**Table of minimum direct gap and mean nearest-neighbour distance for crystals of space group Fm-3m**

This table covers 10 crystals of space group Fm-3m. Its columns hold the minimum direct gap and mean nearest-neighbour distance, which we obtain from vdW-DF calculations in SIESTA 5.4.2. The formula gives the mean atomic mass directly, independent of the calculations.

```
crystal    mean atomic mass (u)  minimum direct gap (eV)  mean nearest-neighbour distance (Å)
Rb2SiF6                    34.8                     7.17                                2.034
Cs2PtF6                    63.9                     2.58                                2.267
Ca2ZrTiO6                  31.5                     2.41                                2.154
Cs2PdF6                    54.0                     2.12                                2.251
Rb2TeBr6                   86.4                     2.10                                3.023
Cs2NiF6                    48.7                     1.67                                2.142
Mg2ZrTiO6                  28.4                     1.21                                2.131
Rb2SnBr6                   85.5                     0.80                                2.954
Rb2PdBr6                   84.1                     0.29                                2.826
Ba3WS6                     78.8                     0.23                                2.736
```

The mean nearest-neighbour distance ranges from 2.034 Å for Rb2SiF6 to 3.023 Å for Rb2TeBr6. The mean nearest-neighbour distance and the mean atomic mass mostly go up together in this table. The tendency fails for Ca2ZrTiO6 against Rb2SiF6: the mean nearest-neighbour distance of Ca2ZrTiO6 is larger (2.154 Å versus 2.034 Å), and still its mean atomic mass is lower (31.5 u versus 34.8 u). Each step down the group raises the mean nearest-neighbour distance: Cs2NiF6 2.142 Å, Cs2PdF6 2.251 Å, Cs2PtF6 2.267 Å.